## Results for crystals of space group Pm that contain oxygen: mean nearest-neighbour distance and band gap

The table below lists the mean nearest-neighbour distance and band gap of 16 crystals of space group Pm that contain oxygen, all calculated with r2SCAN in VASP.

| crystal | mean nearest-neighbour distance (Å) | band gap (eV) |
|---|---|---|
| Ti3SiO8 | 1.77 | 3.07 |
| Ti2SnPb3O9 | 2.03 | 2.57 |
| ZrHfSi2O8 | 1.73 | 4.78 |
| Ti2NbWO8 | 1.96 | 0.00 |
| MgHg3O4 | 2.11 | 0.00 |
| HfTiNbWO8 | 1.99 | 0.00 |
| ZrHfGe2O8 | 1.84 | 4.45 |
| NaLiHf4Bi2O12 | 2.11 | 3.95 |
| Ta3VO10 | 1.85 | 1.72 |
| Nb2SbPO10 | 1.78 | 0.87 |
| FeHSeO | 1.62 | 0.00 |
| ZrHfSn2O8 | 2.04 | 3.58 |
| HfTi2SiO8 | 1.89 | 2.16 |
| MgCdCu2O4 | 1.97 | 0.00 |
| Nb2BiSbO10 | 1.94 | 0.00 |
| MgZnGa2In2O8 | 1.98 | 2.15 |

Knowing the mean nearest-neighbour distance of a crystal in this set says little about its band gap. HfTiNbWO8 (1.99 Å) and MgZnGa2In2O8 (1.98 Å) match closely in mean nearest-neighbour distance. Their band gap, however, is 0.00 eV and 2.15 eV, respectively.